# Crystals that contain scandium: volume per atom, band gap and formation energy

The table below lists 8 crystals that contain scandium. For each crystal it gives the volume per atom, band gap and formation energy. All values were calculated with SCAN in VASP.

<table>
<tr><th>crystal</th><th>volume per atom (Å³)</th><th>band gap (eV)</th><th>formation energy (eV/atom)</th></tr>
<tr><td>ScGaSb2 (P3m1)</td><td>32.4</td><td>0.624</td><td>-0.262</td></tr>
<tr><td>ScHf5FeSb2 (Amm2)</td><td>20.3</td><td>0.000</td><td>-0.450</td></tr>
<tr><td>Sc3CdC (Pm-3m)</td><td>18.7</td><td>0.000</td><td>-0.628</td></tr>
<tr><td>LuScO3 (R-3c)</td><td>13.3</td><td>3.470</td><td>-3.644</td></tr>
<tr><td>ScGaN2 (P3m1)</td><td>12.9</td><td>2.466</td><td>-1.205</td></tr>
<tr><td>LaScAl2O6 (P-3m1)</td><td>11.8</td><td>3.935</td><td>-3.467</td></tr>
<tr><td>Sc3InO6 (Pc)</td><td>11.6</td><td>4.386</td><td>-3.350</td></tr>
<tr><td>ScAlGaN3 (I4mm)</td><td>9.8</td><td>1.219</td><td>-1.208</td></tr>
</table>

Let us start with the volume per atom. ScGaSb2 has the largest volume per atom in the table, at 32.4 Å³. ScAlGaN3 has the smallest, at 9.8 Å³. The volume per atom and the formation energy tend to move together. Where the volume per atom is larger, the formation energy is usually higher too. A few crystals may not follow this. Here is one exception. The volume per atom of LuScO3 is 13.3 Å³, and that of ScAlGaN3 is 9.8 Å³. So LuScO3 has the larger volume per atom. But the formation energy of LuScO3 is lower: -3.644 eV/atom, compared with -1.208 eV/atom for ScAlGaN3. Take the 3 crystals that contain oxygen. Their volume per atom averages 12.2 Å³. The other crystals average 18.8 Å³.